Table of maximum shift of a host atom and defect formation energy for zirconium interstitials

For 7 zirconium interstitials we calculated the maximum shift of a host atom and defect formation energy with PET-MAD-S 1.6 in UPET, and the results are gathered in the table below.

| crystal | crystal structure | defect | max. shift of a host atom (Å) | defect formation energy (eV) |
|---|---|---|---|---|
| ZrTiSi2 | Pmn2_1 | Zr interstitial, cell of 33 atoms | 3.1 | 4.2 |
| Zr3Hf2Pb | P-6m2 | Zr interstitial, cell of 25 atoms | 1.9 | 4.1 |
| Zr | hcp | Zr interstitial, cell of 37 atoms | 0.4 | 3.9 |
| ZrWN2 | P-6m2 | Zr interstitial, cell of 33 atoms | 0.3 | 3.6 |
| ZrSnTe | P4/nmm | Zr interstitial, cell of 25 atoms | 0.3 | 3.5 |
| Zr2InC | P6_3/mmc | Zr interstitial, cell of 33 atoms | 1.9 | 3.4 |
| ZrSn3S8 | R-3m | Zr interstitial, cell of 25 atoms | 3.5 | -4.0 |

No clear trend links the defect formation energy to the maximum shift of a host atom in the data shown here. Of all the crystals in the table, the Zr interstitial in ZrTiSi2 has the highest defect formation energy at 4.2 eV, while the Zr interstitial in ZrSn3S8 has the lowest at -4.0 eV.